# Minimum optical phonon frequency and maximum zone-centre phonon frequency without LO shift of crystals of space group P-6m2

Here we have 12 crystals of space group P-6m2, and for each one the table lists the minimum optical phonon frequency and maximum zone-centre phonon frequency without LO shift, all calculated with PET-OMat-S in UPET.

```
crystal     min. optical phonon at Γ (cm⁻¹)  max. phonon at Γ, no LO shift (cm⁻¹)
TaMnN2                                 -194                                528.11
Y2Mg3In3                               -114                                245.01
NiMo5                                   -52                                241.73
TiNiPd2Ge2                              -42                                271.07
Pd3Ge2                                  -29                                266.45
Co2Pt2SiGe                               41                                322.74
Co2PI                                    67                                331.60
HfNbC2                                   99                                649.37
ZrNbC2                                  108                                617.76
Al2NiCu                                 121                                341.38
TiNbC2                                  144                                653.55
HfAlC2                                  222                                664.72
```

Nothing in the table has a maximum zone-centre phonon frequency without LO shift above that of HfAlC2, 664.72 cm⁻¹, or below that of NiMo5, 241.73 cm⁻¹. Broadly, crystals with a higher minimum optical phonon frequency also have a higher maximum zone-centre phonon frequency without LO shift, though not every pair follows this. Not every pair fits. With -29 cm⁻¹, Pd3Ge2 has a higher minimum optical phonon frequency than TaMnN2 (-194 cm⁻¹), and still its maximum zone-centre phonon frequency without LO shift of 266.45 cm⁻¹ is lower than that of TaMnN2, 528.11 cm⁻¹. Split the table into the 4 crystals that contain carbon and the others, and the mean maximum zone-centre phonon frequency without LO shift is 646.35 cm⁻¹ for the first group and 318.51 cm⁻¹ for the second. Swap one element for the next one down its group, keep the rest, and the maximum zone-centre phonon frequency without LO shift neither rises nor falls all the way: TiNbC2 653.55 cm⁻¹, ZrNbC2 617.76 cm⁻¹, HfNbC2 649.37 cm⁻¹.

Here's how to read the minus signs in the frequency column: each one marks an imaginary phonon frequency. Where those show up, the structure isn't stable in the form we computed.